**Band gaps in crystals that contain sulfur**

The table lists the band gaps of 12 crystals that contain sulfur, calculated with PBE+D3(BJ) in GPAW 26.7.0. The crystal structures had been relaxed beforehand with PBE. The mean atomic mass follows from the formula alone and was not calculated.

| crystal | structure | band gap (eV) | mean atomic mass (u) |
|---|---|---|---|
| ZnS | rock salt | 0.000 | 49 |
| Cd3Se2S | Cm | 0.584 | 88 |
| Cu3TeS3Cl | R3m | 0.597 | 56 |
| Lu2ZnS4 | spinel | 0.698 | 78 |
| Zn3CdSe2S2 | Fmm2 | 1.184 | 66 |
| Zn2CdS3 | Imm2 | 1.528 | 57 |
| MgZnCdS3 | P3m1 | 1.689 | 50 |
| Al2CdS4 | I-4 | 2.694 | 42 |
| Li3PS4 | I-42m | 2.789 | 23 |
| SiS2 | I-42d | 3.256 | 31 |
| ZnSO4 | Pnma | 3.847 | 27 |
| SrAl2S4 | Cccm | 3.887 | 39 |

The smallest band gap in the table is that of ZnS (0.000 eV), and the largest band gap is that of SrAl2S4 (3.887 eV). In most cases, the band gap is smaller where the mean atomic mass is higher. Comparing Zn3CdSe2S2 with ZnS gives a counterexample. The mean atomic mass of Zn3CdSe2S2 (66 u) exceeds that of ZnS (49 u), while the band gap of Zn3CdSe2S2 (1.184 eV) is larger than that of ZnS (0.000 eV).